Calculated ionisation energy, band gap and electron affinity for films with (11-20) faces that contain germanium

For 10 films with (11-20) faces that contain germanium, we compute the ionisation energy, band gap and electron affinity with PBE, using CP2K, and collect the results in the table below. We first relax all structures with PBEsol and then carry out the calculations on them.

```
crystal              crystal structure                    film  ionisation energy (eV)  band gap (eV)  electron affinity (eV)
Mg4SiGe(11-20)                    R-3m                  11.2 Å                     3.9           0.16                    3.79
Ge(11-20)                          R-3        11.1 Å, H-capped                     4.3           0.31                    4.00
Si2GeSn(11-20)                    P3m1         8.1 Å, H-capped                     4.4           1.37                    3.07
Ge4SnTe4Se(11-20)                  R3m                   6.3 Å                     4.7           0.45                    4.21
SiGe2(11-20)                      P3m1         5.9 Å, H-capped                     4.7           1.50                    3.16
SnGeSiC(11-20)                    P3m1                   3.7 Å                     4.7           0.73                    4.01
Si3Ge2C(11-20)                    P3m1                   3.6 Å                     4.9           0.53                    4.34
Ge2TeSe(11-20)                     R3m                   6.1 Å                     4.9           0.51                    4.38
SiGe2Sn(11-20)                    P3m1         4.1 Å, H-capped                     5.5           2.61                    2.88
Mg3Zn5Ge2O10(11-20)                  –  8 Å, Ge at the surface                     5.7           2.24                    3.49
```

Crystals with a higher ionisation energy tend to have a larger band gap as well. The trend breaks for Ge2TeSe(11-20) and Si2GeSn(11-20). Although the ionisation energy of Ge2TeSe(11-20) is higher (4.9 eV, compared with 4.4 eV for Si2GeSn(11-20)), the band gap of Ge2TeSe(11-20) is smaller (0.51 eV, compared with 1.37 eV).

We find a further exception in Si3Ge2C(11-20) and SiGe2(11-20). Although Si3Ge2C(11-20) has the higher ionisation energy (4.9 eV for Si3Ge2C(11-20), 4.7 eV for SiGe2(11-20)), its band gap of 0.53 eV is smaller than the 1.50 eV of SiGe2(11-20). SiGe2Sn(11-20) has the largest band gap in the table (2.61 eV), and Mg4SiGe(11-20) has the smallest band gap (0.16 eV).